### Table of elastic constant C33, minimum optical phonon frequency, formation energy and volume per atom for crystals that contain boron

Here are elastic constant C33, minimum optical phonon frequency, formation energy and volume per atom for 10 crystals that contain boron. The calculations used SevenNet-0 and were carried out in SevenNet.

```
crystal            C33 (GPa)  min. optical phonon at Γ (cm⁻¹)  formation energy (eV/atom)  volume per atom (Å³)
GaBP2 (P-4m2)            159                           167.60                     −0.2561                15.669
Al4GaBN6 (P3m1)          414                            80.03                     −1.0855                10.045
InBP2 (P-4m2)            145                           133.11                     −0.0330                17.648
Zr4Hf2B5C (P3m1)         240                            74.04                     −0.4727                14.214
B6Sb5As (P3m1)           200                            42.92                      0.2882                17.629
Cd3BN3 (P4/mmm)          166                            50.52                      0.1299                13.944
InCu2BTe4 (I-4)           66                            46.13                     −0.0740                26.441
Nb4BTe2C (P-3m1)         243                          −237.99                     −0.5471                16.782
RbZn2BCl2O3 (R32)         16                            24.18                     −1.8965                22.523
ZrHfCu6B (P4mm)          195                            65.67                     −0.0698                13.456
```

The volume per atom ranges from 10.045 Å³ for Al4GaBN6 to 26.441 Å³ for InCu2BTe4. Crystals with a larger volume per atom mostly have a lower elastic constant C33. Nb4BTe2C and Cd3BN3 run against this tendency. The volume per atom of Nb4BTe2C is larger, at 16.782 Å³ against 13.944 Å³. Yet its elastic constant C33 is higher, at 243 GPa against 166 GPa. The tendency also fails for Zr4Hf2B5C and ZrHfCu6B. Zr4Hf2B5C has the larger volume per atom of the two, with 14.214 Å³ compared to 13.456 Å³. Its elastic constant C33 of 240 GPa is nevertheless higher than the 195 GPa of ZrHfCu6B. Phonon frequencies below zero in this table are imaginary frequencies written as negative numbers. Such a frequency shows that the structure is not stable as given.